# Calculated interlayer binding energy, layer spacing and mean nearest-neighbour distance of sheets that contain tellurium

The following table gathers 8 sheets that contain tellurium, together with their interlayer binding energy, layer spacing and mean nearest-neighbour distance as calculated at the PET-OMat-S+D3(BJ) level in UPET 0.3.1.

| crystal | form | binding energy of the two layers (J/m²) | layer spacing (Å) | mean nearest-neighbour distance (Å) |
|---|---|---|---|---|
| MnBi2Te4 | turned 180°, Te over Bi | 0.37 | 13.6686 | 2.97 |
| Bi2Te3 | parallel, Te over a deeper Te | 0.39 | 10.1978 | 3.10 |
| Sb2Te2Se | parallel, Se over a deeper Te | 0.39 | 9.7831 | 2.95 |
| GaTe | turned 180°, Te over Te | 0.17 | 9.0633 | 2.56 |
| ZnSnTe2 | parallel, Te over Zn | 0.37 | 8.1801 | 2.71 |
| WTeS | turned 180°, S over Te | 0.41 | 7.0396 | 2.52 |
| WTeSe | parallel, Te over W | 0.56 | 6.6859 | 2.61 |
| MoTeS | turned 180°, Te over Mo | 0.61 | 6.4217 | 2.52 |

As a rule, though not without exceptions, the crystals whose interlayer binding energy is higher are those whose layer spacing is smaller. Contrary to this tendency, Bi2Te3 has a higher interlayer binding energy than GaTe (0.39 J/m² against 0.17 J/m²), while its layer spacing is larger (10.1978 Å against 9.0633 Å). As for the interlayer binding energy, the two ends of the range are marked by MoTeS with 0.61 J/m² and by GaTe with 0.17 J/m².